Below are the formation energy, volume per atom and density of 18 crystals of space group P4/mmm that contain palladium, each calculated with PBEsol using VASP.

| crystal | formation energy (eV/atom) | volume per atom (Å³) | density (g/cm³) |
|---|---|---|---|
| Fe2PdRu | 0.1889 | 13.0 | 10.19 |
| CoPd | 0.0867 | 12.7 | 10.83 |
| MnFeNi5Pd | -0.0662 | 11.3 | 9.35 |
| MnFePd6 | -0.1424 | 14.1 | 11.01 |
| InAuPd6 | -0.2541 | 15.3 | 12.85 |
| MgAuPd6 | -0.2601 | 15.0 | 11.91 |
| PdMoSi2 | -0.3582 | 13.7 | 7.81 |
| HfTiZnPd | -0.3848 | 16.3 | 10.16 |
| InPd2Sn | -0.4695 | 17.6 | 10.54 |
| Al4Ni3Pd | -0.7291 | 12.3 | 6.57 |
| HfAlPd2 | -0.7874 | 15.6 | 11.13 |
| Cs2PdBr4 | -1.3383 | 40.8 | 4.02 |
| Sr2CdPdO4 | -1.6001 | 17.7 | 5.39 |
| Ba2Ca2HgPd3O8 | -1.6659 | 15.7 | 6.62 |
| Ba2Ca2CdPd3O8 | -1.6772 | 15.7 | 6.03 |
| Sr2ZnPdO4 | -1.7058 | 17.0 | 5.00 |
| CaPdO2 | -1.7081 | 12.5 | 5.94 |
| Ba2Ca2ZnPd3O8 | -1.7348 | 15.4 | 5.86 |

The highest density in the table belongs to InAuPd6, at 12.85 g/cm³, and the lowest to Cs2PdBr4, at 4.02 g/cm³. On the whole, the density follows the formation energy: a higher formation energy mostly comes with a higher density. Compare MnFeNi5Pd with HfAlPd2: MnFeNi5Pd has the higher formation energy (-0.0662 eV/atom versus -0.7874 eV/atom), but a density (9.35 g/cm³) that is lower than that of HfAlPd2 (11.13 g/cm³).